### Computed distance to the site's neighbours and change in volume per atom of point defects in crystals that contain bismuth

This table gives computed distance to the site's neighbours and change in volume per atom for 7 point defects in crystals that contain bismuth. The calculations used PET-OMat-S as implemented in UPET 0.3.1.

\begin{tabular}{lrrrr}
\hline
crystal & crystal structure & defect & mean distance to neighbours (Å) & change in volume (\%) \\
\hline
PtBi2 & Pa-3 & 25\% Zn & 2.932 & 1.996 \\
AlBi3O6 & R3 & Ge-doped, cell of 30 atoms & 2.428 & 1.091 \\
Ga4BiSb3 & P-4m2 & Si-doped, cell of 32 atoms & 2.710 & 0.182 \\
Ti4Bi2O11 & C2/m & Ge-doped, cell of 51 atoms & 2.350 & 0.035 \\
NiAuSn6Bi2 & C2 & 16.7\% In & 3.103 & -0.677 \\
YBi2ClO4 & P4/mmm & S-doped, cell of 32 atoms & 3.597 & -1.160 \\
FeRuBi2O6 & R3 & Si-doped, cell of 30 atoms & 1.883 & -4.929 \\
\hline
\end{tabular}

At 3.597 Å, S-doped YBi2ClO4 shows the largest distance to the site's neighbours of the set. Si-doped FeRuBi2O6 shows the smallest, with 1.883 Å. The distance to the site's neighbours and the change in volume per atom show no clear relation in this table.